### Table of elemental crystals with density and volume per atom

Below are 20 elemental crystals. The columns give their density and volume per atom. These values come from revPBE+D4 calculations in VASP 6.6.1.

| crystal | density (g/cm³) | volume per atom (Å³) |
|---|---|---|
| C (P6_3/mmc) | 3.57 | 5.59 |
| Fe (hcp) | 9.30 | 9.97 |
| Co (hcp) | 9.31 | 10.51 |
| Cu (fcc) | 9.37 | 11.26 |
| Os (hcp) | 22.58 | 13.99 |
| Si (P6/mmm) | 3.30 | 14.14 |
| Re (hcp) | 21.14 | 14.63 |
| Pd (hcp) | 11.83 | 14.94 |
| P (Cmce) | 3.25 | 15.83 |
| Ag (bcc) | 10.52 | 17.03 |
| Au (fcc) | 19.06 | 17.16 |
| Nb (fcc) | 8.37 | 18.43 |
| Ga (Pm-3m) | 6.26 | 18.48 |
| As (R-3m) | 6.13 | 20.28 |
| Mg (hcp) | 1.74 | 23.25 |
| Zr (hcp) | 6.50 | 23.30 |
| Ge (P4/mmm) | 4.84 | 24.94 |
| Sb (hcp) | 7.93 | 25.49 |
| Sb (fcc) | 7.90 | 25.60 |
| Pb (fcc) | 11.24 | 30.60 |

There is no clear trend of the density with the volume per atom in this table. Density equals mean atomic mass over volume per atom. For mass in u and volume in Å³, the factor 1.6605 converts the ratio to g/cm³. Os has the highest density in the table, at 22.58 g/cm³. Mg has the lowest, at 1.74 g/cm³. The volume per atom hardly differs between Os and Si. It is 13.99 Å³ and 14.14 Å³. The density is clearly different, at 22.58 g/cm³ and 3.30 g/cm³.